Ionisation energy and minimum direct gap of films with (001) faces

For 11 films with (001) faces I computed the ionisation energy and minimum direct gap using PBEsol as implemented in VASP 6.6.1. The values are collected below. Before these calculations I relaxed the structures with PBE.

| crystal | crystal structure | film | ionisation energy (eV) | minimum direct gap (eV) |
|---|---|---|---|---|
| KBr(001) | rock salt | 13.4 Å | 5.67 | 4.062 |
| ScNbO4(001) | I4_1/a | 10.6 Å | 7.65 | 3.364 |
| CaMoO4(001) | I4_1/a | 11.6 Å | 7.51 | 3.272 |
| MgTi2O5(001) | Cmcm | 5.1 Å | 6.07 | 3.012 |
| SiGeO4(001) | P2_1/c | 7.0 Å | 7.25 | 2.877 |
| Na3AsS4(001) | P-42_1c | 14.4 Å | 5.93 | 1.676 |
| Ge(001) | P4_32_12 | 9.0 Å, H-capped | 5.10 | 1.316 |
| NaMgAs(001) | P4/nmm | 14.4 Å | 3.03 | 0.976 |
| Si(001) | Cmcm | 6.4 Å, H-capped | 4.53 | 0.690 |
| PtSnSe(001) | P2_13 | 12.7 Å | 5.14 | 0.514 |
| YN(001) | rock salt | 9.8 Å | 3.25 | 0.202 |

There is a tendency for the minimum direct gap to be larger in crystals whose ionisation energy is higher, but it does not hold for every pair. SiGeO4(001) does not fit this: its ionisation energy is higher than that of KBr(001) (7.25 eV against 5.67 eV), yet its minimum direct gap is smaller (2.877 eV against 4.062 eV). I see the same kind of exception for PtSnSe(001) and NaMgAs(001). With 5.14 eV, PtSnSe(001) has a higher ionisation energy than NaMgAs(001) with 3.03 eV, but its minimum direct gap of 0.514 eV is smaller than the 0.976 eV of NaMgAs(001).